**Properties of point defects in crystals that contain yttrium: substitution energy and density of states near the Fermi level**

Listed here are 6 point defects in crystals that contain yttrium with their substitution energy and density of states near the Fermi level. The values were calculated with PBEsol, using VASP.

| crystal | crystal structure | defect | substitution energy (eV) | DOS within 0.4 eV of the Fermi level (states/eV per atom) |
|---|---|---|---|---|
| YB4 | P4/mbm | Zr-doped, cell of 40 atoms | 0.95 | 0.118 |
| YAs | rock salt | P-doped, cell of 32 atoms | -0.15 | 0.120 |
| Y2BiO2 | I4/mmm | N-doped, −0.75% biaxial strain in the (001) plane, cell of 25 atoms | 4.09 | 0.138 |
| YB6 | Pm-3m | Ta-doped, cell of 28 atoms | 4.33 | 0.176 |
| YGa2 | P6/mmm | Al-doped, cell of 24 atoms | 0.38 | 0.475 |
| YNi5 | P6/mmm | Hf-doped, cell of 36 atoms | 0.12 | 1.194 |

The values give no sign of a systematic link between the substitution energy and the density of states near the Fermi level. At one end of the range stands Ta-doped YB6, with a substitution energy of 4.33 eV. At the other stands P-doped YAs, with -0.15 eV. The defects are neutral, and their energies are for atoms exchanged with the pure elements.